For this sheet I ran PBEsol calculations in VASP 6.6.1 on 14 crystals with the Heusler structure. The table gives the resulting lattice parameter a, density and Fermi velocity.

```
crystal  a (Å)  density (g/cm³)  mean Fermi velocity (×10⁵ m/s)
Ta2InMo  6.558           13.485                            2.31
MnRh2Si  5.913            9.281                            3.77
LiTa2Mo  6.337           12.130                            4.12
MnAlNi2  5.713            7.100                            4.27
HfBe2Co  5.661            9.354                            4.32
GaPt2W   6.260           17.431                            4.53
ScAlNi2  5.985            5.866                            4.95
YPt2Sn   6.728           13.037                            7.40
NaAu2Sb  6.812           11.321                            7.73
AuPd2Bi  6.569           14.498                            7.80
YbInAu2  6.829           14.219                            9.88
LiAl2Pt  6.037            7.728                           10.01
LiAlCu2  5.820            5.426                           11.02
AlCu2Ag  5.999            8.059                           12.54
```

Crystals with a larger lattice parameter a mostly have a higher density as well. Not every pair follows this. For NaAu2Sb the lattice parameter a is 6.812 Å and for GaPt2W it is 6.260 Å, so NaAu2Sb has the larger lattice parameter a, yet the density of NaAu2Sb, 11.321 g/cm³, is lower than that of GaPt2W, 17.431 g/cm³.